## Computed net spin moment per atom and density of states near the Fermi level for films with (110) faces that contain oxygen

Values for net spin moment per atom and density of states near the Fermi level of 8 films with (110) faces that contain oxygen come from PBE calculations run in VASP 6.6.1.

| crystal | crystal structure | film | net moment per atom (μB) | DOS within 0.2 eV of the Fermi level (states/eV per atom) |
|---|---|---|---|---|
| Mn2FeO3(110) | – | 9 Å, Fe at the surface | 2.105 | 0.79 |
| MnO(110) | – | 9 Å, Mn at the surface | 2.379 | 0.57 |
| Mn2CdO3(110) | – | 9 Å, Cd at the surface | 1.430 | 0.55 |
| LiCoO2(110) | P4/mmm | 6.3 Å | 0.609 | 0.53 |
| Zn2CuO3(110) | – | 10 Å, Cu at the surface | 0.129 | 0.33 |
| FeSbO4(110) | I4_1md | 4.7 Å | 0.819 | 0.21 |
| Mg7Ni2O9(110) | – | 14 Å, Ni at the surface | 0.222 | 0.20 |
| MnZn2CdO4(110) | – | 9 Å, Mn at the surface | 0.612 | 0.07 |

Mn2FeO3(110) tops the table in density of states near the Fermi level with 0.79 states/eV per atom, while MnZn2CdO4(110) sits at the bottom with 0.07 states/eV per atom. A higher density of states near the Fermi level usually goes with a larger net spin moment per atom. Compare Zn2CuO3(110) and MnZn2CdO4(110): the density of states near the Fermi level of Zn2CuO3(110) is higher (0.33 states/eV per atom against 0.07 states/eV per atom), while its net spin moment per atom is smaller (0.129 μB against 0.612 μB).